A look at maximum atomic spin moment and gap between filled and empty levels in point defects in crystals that contain aluminium

Using VASP and HSE06, we calculated the maximum atomic spin moment and gap between filled and empty levels for 9 point defects in crystals that contain aluminium, and the table shows the results. These calculations start from structures that had already been relaxed with another method, r2SCAN.

| crystal | crystal structure | defect | max. spin moment of an atom (μB) | gap between filled and empty levels (eV) |
|---|---|---|---|---|
| Mg2AlIN2 | I-4m2 | Co-doped, cell of 30 atoms | 2.58 | 2.5 |
| LuAl3O6 | R3 | Lu vacancy, cell of 39 atoms | 0.63 | 1.4 |
| ZnAlNO | Pmc2_1 | As-doped, cell of 32 atoms | 0.32 | 1.0 |
| SrAlGaS4 | P4/nbm | Sn-doped, cell of 28 atoms | 0.21 | 0.9 |
| InAlN2 | P3m1 | In vacancy, cell of 35 atoms | 0.54 | 0.7 |
| Al3AsPN | Imm2 | N vacancy, cell of 29 atoms | 0.04 | 0.4 |
| AlAs | wurtzite | Al vacancy, cell of 35 atoms | 0.30 | 0.4 |
| AlAgSiO4 | I-4 | B-doped, cell of 35 atoms | 0.13 | 0.3 |
| AlCuO2 | R-3m | Cd-doped, cell of 28 atoms | 0.18 | 0.0 |

Of all the crystals here, Co-doped Mg2AlIN2 has the largest gap between filled and empty levels (2.5 eV) and Cd-doped AlCuO2 the smallest (0.0 eV). A larger gap between filled and empty levels mostly comes with a larger maximum atomic spin moment. The trend does not hold for the N vacancy in Al3AsPN and Cd-doped AlCuO2. With 0.4 eV against 0.0 eV, the N vacancy in Al3AsPN is the one whose gap between filled and empty levels is larger, but its maximum atomic spin moment is smaller (0.04 μB against 0.18 μB).